Using the unnamed code with PBE, we calculated the net spin moment per atom and density of 10 crystals that contain selenium. The table summarises these values. Unlike the other columns, the mean atomic mass needs no calculation of the crystal. The formula fixes it.

| crystal | structure | mean atomic mass (u) | net moment per atom (μB) | density (g/cm³) |
|---|---|---|---|---|
| MgMnSe2 | Fd-3m | 59.3 | 0.00 | 4.8 |
| CaMn2Se4 | spinel | 66.5 | 1.14 | 4.4 |
| CaFe2Se4 | I4_1/amd | 66.8 | 0.00 | 5.0 |
| CaFe2Se4 | spinel | 66.8 | 0.29 | 5.0 |
| MnSe | rock salt | 67.0 | 0.00 | 5.7 |
| MnZn4Se5 | R3m | 71.1 | 0.50 | 4.9 |
| MnHgSe2 | Cm | 103.4 | 0.00 | 6.2 |
| MnHgSe2 | R3m | 103.4 | 1.25 | 6.1 |
| MnPbSe2 | I4_1/amd | 105.0 | 0.00 | 7.1 |
| NdSe | rock salt | 111.6 | 1.84 | 6.8 |

Among these crystals, MnPbSe2 has the highest density, at 7.1 g/cm³, and CaMn2Se4 the lowest density, at 4.4 g/cm³. Crystals with a higher density mostly have a higher mean atomic mass as well, although this is a tendency rather than a strict rule.

An exception appears with CaFe2Se4 (I4_1/amd) and MnZn4Se5. The mean atomic mass of CaFe2Se4 (I4_1/amd) is lower (66.8 u, against 71.1 u for MnZn4Se5), even though CaFe2Se4 (I4_1/amd) has the higher density (5.0 g/cm³, against 4.9 g/cm³). Recall that density equals mean atomic mass over volume per atom. If the mass is given in u and the volume in Å³, a factor of 1.6605 converts the result to g/cm³. The 3 crystals that contain calcium have a mean density of 4.8 g/cm³, while the others have a mean of 5.9 g/cm³.

As a rule, PBE overestimates volumes a little, so the resulting densities are a little too low.